### Results for crystals of space group Pm that contain sulfur (mean nearest-neighbour distance, lattice parameter b and effective hole mass)

Here are 12 crystals of space group Pm that contain sulfur. For each I give the mean nearest-neighbour distance, lattice parameter b and effective hole mass as I calculated them at the PBE+D3(BJ) level with GPAW.

```
crystal	mean nearest-neighbour distance (Å)	b (Å)	hole mass (mₑ)
W3MoSe6S2	2.49	3.2442	0.825
Al2Ga6Te3Se3S2	2.47	3.8497	0.264
W4Se3S5	2.44	3.1991	0.719
W3MoTe3Se4S	2.55	3.3397	1.113
W2Mo2TeSe4S3	2.47	3.2538	0.930
Ga8Te3Se3S2	2.47	3.8655	0.220
MoSeS	2.44	3.2106	0.855
WMo3S8	2.41	3.1806	0.676
Sn4Se5S3	2.65	3.7724	0.726
W2Mo2Se5S3	2.45	3.2293	0.854
W2Mo2Te3Se4S	2.54	3.3376	1.163
Mo4Te2Se5S	2.53	3.3108	1.152
```

The spread in lattice parameter b is set by Ga8Te3Se3S2, at 3.8655 Å, and WMo3S8, at 3.1806 Å. There is a loose tendency for crystals with a larger mean nearest-neighbour distance to have a larger lattice parameter b too. An exception I noticed is W2Mo2Te3Se4S: its mean nearest-neighbour distance of 2.54 Å is above the 2.47 Å of Ga8Te3Se3S2, but its lattice parameter b, 3.3376 Å, is smaller than the 3.8655 Å I get for Ga8Te3Se3S2. A further case is Mo4Te2Se5S compared with Al2Ga6Te3Se3S2. With 2.53 Å against 2.47 Å, Mo4Te2Se5S has a larger mean nearest-neighbour distance, though its lattice parameter b is smaller, at 3.3108 Å for Mo4Te2Se5S and 3.8497 Å for Al2Ga6Te3Se3S2. If I take only the 8 crystals that contain molybdenum, the lattice parameter b averages 3.2633 Å. The others average 3.6717 Å.